We calculated the maximum gap near the Fermi level and distance to the site's neighbours of 15 point defects in crystals that contain hafnium with r2SCAN+D3(BJ)-ATM, using the unnamed plane-wave code. The results are collected in the table.

| crystal | crystal structure | defect | max. gap near the Fermi level (eV) | mean distance to neighbours (Å) |
|---|---|---|---|---|
| HfTi2Pt4Sb4 | I-42m | Zr-doped, cell of 44 atoms | 1.066 | 2.704 |
| ZrHf2S6 | P-3m1 | Cl-doped, cell of 36 atoms | 1.166 | 2.676 |
| HfS2 | CdI2 type | 25% Cl | 0.827 | 2.628 |
| ZrHf3Se3S5 | Cm | Sc-doped, cell of 24 atoms | 0.640 | 2.610 |
| HfS3 | P2_1/m | Nb-doped, cell of 48 atoms | 1.120 | 2.572 |
| HfSnS4 | P-3m1 | 25% Al | 1.174 | 2.453 |
| HfNb3O6 | R-3 | La-doped, cell of 40 atoms | 1.079 | 2.339 |
| ThHf2O6 | P-31m | 16.7% N | 2.844 | 2.255 |
| Zr3Hf3N4O6 | Cm | C-doped, cell of 32 atoms | 1.949 | 2.183 |
| ZrHf2TiO8 | P-42m | Ta-doped, cell of 48 atoms | 3.488 | 2.177 |
| HfO2 | Pbca | 12.5% Zr | 4.463 | 2.154 |
| HfSiO4 | I4_1/amd | 12.5% V | 1.397 | 2.109 |
| HfTi3O8 | Immm | Sn-doped, cell of 36 atoms | 2.449 | 2.050 |
| Hf3TiO8 | P-43m | Nb-doped, cell of 48 atoms | 3.638 | 1.967 |
| HfW2O8 | P-3m1 | Ta-doped, cell of 33 atoms | 4.086 | 1.846 |

Of the crystals in the table, Zr-doped HfTi2Pt4Sb4 has the largest distance to the site's neighbours (2.704 Å) and Ta-doped HfW2O8 the smallest (1.846 Å). On the whole, a larger distance to the site's neighbours goes together with a smaller maximum gap near the Fermi level in this table. One exception is ThHf2O6 with 16.7% N. Its distance to the site's neighbours is larger than that of HfSiO4 with 12.5% V (2.255 Å against 2.109 Å), and still its maximum gap near the Fermi level, at 2.844 eV, is larger than that of HfSiO4 with 12.5% V, at 1.397 eV. With a distance to the site's neighbours of 2.183 Å for C-doped Zr3Hf3N4O6 and 2.177 Å for Ta-doped ZrHf2TiO8, the two are almost equal in distance to the site's neighbours. Their maximum gap near the Fermi level, however, differs clearly: 1.949 eV against 3.488 eV. The 9 crystals that contain oxygen have a mean distance to the site's neighbours of 2.120 Å. For the others, the mean is 2.607 Å.